# Band gap and lattice parameter a for a set of crystals of space group P-62m

The table below gives band gap and lattice parameter a for 7 crystals of space group P-62m, calculated with rVV10 using the unnamed code. The mean atomic mass in the table is not a result of the calculations. It follows directly from the formula.

```
crystal     band gap (eV)  mean atomic mass (u)  a (Å)
AlB5Sb6              0.00                 67.63  6.710
AlB5As6              0.42                 44.21  6.102
AlB5P6               0.47                 22.24  5.800
Si3GeSn2C6           0.89                 38.86  5.755
Si3Ge2SnC6           1.20                 35.02  5.626
B6P5N                0.44                 19.48  5.389
AlB5N6               3.75                 13.76  4.545
```

- Of the crystals listed, AlB5Sb6 has the largest lattice parameter a (6.710 Å) and AlB5N6 the smallest (4.545 Å).
- As a rule, the mean atomic mass is higher where the lattice parameter a is larger. This is a tendency, not a strict law.
- AlB5P6 and Si3GeSn2C6 are an example where the tendency fails: the lattice parameter a of AlB5P6 is larger (5.800 Å against 5.755 Å), and still its mean atomic mass, 22.24 u, is lower than the 38.86 u found for Si3GeSn2C6.